**Crystals of two elements: Young's modulus, mean nearest-neighbour distance, density and bulk modulus**

Calculated values of Young's modulus, mean nearest-neighbour distance, density and bulk modulus are reported here for 14 crystals of two elements. All calculations used SevenNet-0 as implemented in SevenNet.

```
crystal             Young's modulus (GPa)  mean nearest-neighbour distance (Å)  density (g/cm³)  bulk modulus (GPa)
SiO2 (rutile)                      509.24                                1.775             4.14              310.19
NiRh3 (Cu3Au type)                 211.02                                2.676            11.26              268.58
NbC (WC type)                      290.62                                2.289             7.32              244.76
MnCo3 (P-6m2)                      246.41                                2.437             9.29              208.73
Fe3Sn (Cu3Au type)                 163.89                                2.697             8.57              155.20
NiSi2 (fluorite)                    64.24                                2.354             4.75              148.81
TaAg4 (I4/m)                        55.36                                2.893            11.37              110.70
HfGe (rock salt)                    89.33                                2.715            10.42              106.02
YP (rock salt)                     115.70                                2.840             4.35               88.29
ScCd (CsCl type)                    36.00                                3.071             5.86               63.61
Mg2Ag (I4/mmm)                      41.99                                2.877             4.36               52.09
CaSe (rock salt)                    61.91                                2.982             3.73               44.95
Ge11Sn (Cm)                         27.69                                2.511             5.12               41.61
Ge3Sn5 (P-43m)                      31.70                                2.728             5.30               40.76
```

Young's modulus and bulk modulus tend to move together here. Crystals with a higher Young's modulus mostly show a higher bulk modulus. Compared with NiSi2, YP has a higher Young's modulus (115.70 GPa against 64.24 GPa) but a lower bulk modulus (88.29 GPa against 148.81 GPa), contrary to the tendency. Likewise, CaSe has a higher Young's modulus than ScCd (61.91 GPa against 36.00 GPa) and yet a bulk modulus that is lower (44.95 GPa against 63.61 GPa). The highest Young's modulus in the table belongs to SiO2 (509.24 GPa), the lowest to Ge11Sn (27.69 GPa).